Table of formation energy and maximum atomic spin moment for crystals of space group P6_3/mmc

Calculated with PBE in VASP, the formation energy and maximum atomic spin moment of 6 crystals of space group P6_3/mmc are set out below. The mean atomic mass is not a calculated result but follows from the formula.

| crystal | mean atomic mass (u) | formation energy (eV/atom) | max. spin moment of an atom (μB) |
|---|---|---|---|
| TaAlNi6 | 70 | -0.424 | 0.0 |
| V2Mn3P4 | 43 | -0.389 | 2.8 |
| Hf3Ti6CoOs4 | 117 | -0.360 | 0.0 |
| ZrTa2Co3B5 | 62 | -0.344 | 0.0 |
| BaFe6Ni3As5 | 68 | -0.298 | 2.0 |
| MnHI | 61 | -0.007 | 4.4 |

Where the maximum atomic spin moment is larger, the mean atomic mass is generally lower. BaFe6Ni3As5 is an exception: its maximum atomic spin moment is larger than that of ZrTa2Co3B5 (2.0 μB against 0.0 μB), yet its mean atomic mass is higher (68 u against 62 u).